# Calculated surface energy and mean nearest-neighbour distance for films with (100) faces that contain silicon

I calculated the surface energy and mean nearest-neighbour distance of 19 films with (100) faces that contain silicon with MACE-MPA-0, using MACE 0.3.16, and collected the results in the following table.

| crystal | crystal structure | film | surface energy (J/m²) | mean nearest-neighbour distance (Å) |
|---|---|---|---|---|
| BaLi2Si(100) | Pmmn | 7.0 Å | 0.60 | 2.800 |
| BaPtSi3(100) | I4mm | 4.4 Å | 0.70 | 2.593 |
| Si2GeC(100) | Pmn2_1 | 11.7 Å | 0.77 | 2.014 |
| CaPd2Si2(100) | I4/mmm | 4.2 Å | 1.02 | 2.520 |
| PdPtSi2(100) | Pmn2_1 | 5.3 Å | 1.39 | 2.416 |
| PtSi(100) | Pnma | 8.4 Å | 1.48 | 2.407 |
| TiNiSi2(100) | Pmn2_1 | 7.6 Å | 1.61 | 2.399 |
| TiWSi2(100) | Pmn2_1 | 6.0 Å | 1.70 | 2.460 |
| Ru2SiGe(100) | P2_1 | 14.4 Å | 1.74 | 2.459 |
| ZrCuSi2(100) | P4/nmm | 5.5 Å | 1.83 | 2.461 |
| Ni2Si(100) | Pnma | 5.0 Å | 1.84 | 2.325 |
| DyMn2Si2(100) | I4/mmm | 3.9 Å | 1.87 | 2.482 |
| NbWSi4(100) | C2/m | 8.0 Å | 1.96 | 2.574 |
| MoSiGe(100) | Pmn2_1 | 5.0 Å | 1.96 | 2.519 |
| Ti2PdPtSi2(100) | Pmn2_1 | 7.6 Å | 2.12 | 2.470 |
| Lu2Si3N4O3(100) | P-42_1m | 11.4 Å | 2.13 | 1.754 |
| ZrSi(100) | Pnma | 6.9 Å | 2.21 | 2.550 |
| WMoSi4(100) | C2/m | 15.8 Å | 2.22 | 2.579 |
| HfSi(100) | Pnma | 13.8 Å | 2.28 | 2.544 |

HfSi(100) had the highest surface energy of all the crystals, 2.28 J/m², whereas the surface energy of BaLi2Si(100) was the lowest, 0.60 J/m². The surface energy and the mean nearest-neighbour distance did not appear to be related in any clear way. Ti2PdPtSi2(100) (2.12 J/m²) and Lu2Si3N4O3(100) (2.13 J/m²) were nearly matched in surface energy, but not in mean nearest-neighbour distance, where Ti2PdPtSi2(100) had 2.470 Å and Lu2Si3N4O3(100) had 1.754 Å.